The data set covers 11 crystals that contain oxygen. Their band gaps are computed values, from r2SCAN+rVV10 calculations run in VASP 6.6.1. All structures were relaxed with PBE in an earlier step, and were not relaxed again for these calculations. Mean atomic masses are included for reference and are derived from the formulae, not from the calculations.

```
crystal	mean atomic mass (u)	band gap (eV)
MgGeO3 (R-3)	29	4.280
YAlO3 (I4/mcm)	33	4.193
TaNbO5 (Pmc2_1)	51	3.071
LiNbO3 (R-3c)	30	2.880
GaInO3 (C2/m)	47	2.005
MnAs2O6 (P-31m)	33	1.172
Ba3ZrPb2O9 (P4/mmm)	71	0.000
NbO2 (I4_1/amd)	42	0.000
As2Te2O (P4/nmm)	84	0.000
WMoO4 (P-42_1m)	57	0.000
LaTiAl2O6 (P3m1)	34	0.000
```

On the whole, band gap and mean atomic mass move in opposite directions: where the band gap is larger, the mean atomic mass tends to be lower. TaNbO5 and MnAs2O6 go against this tendency. The band gap of TaNbO5 is larger (3.071 eV compared with 1.172 eV), but its mean atomic mass, at 51 u, is higher than the 33 u of MnAs2O6.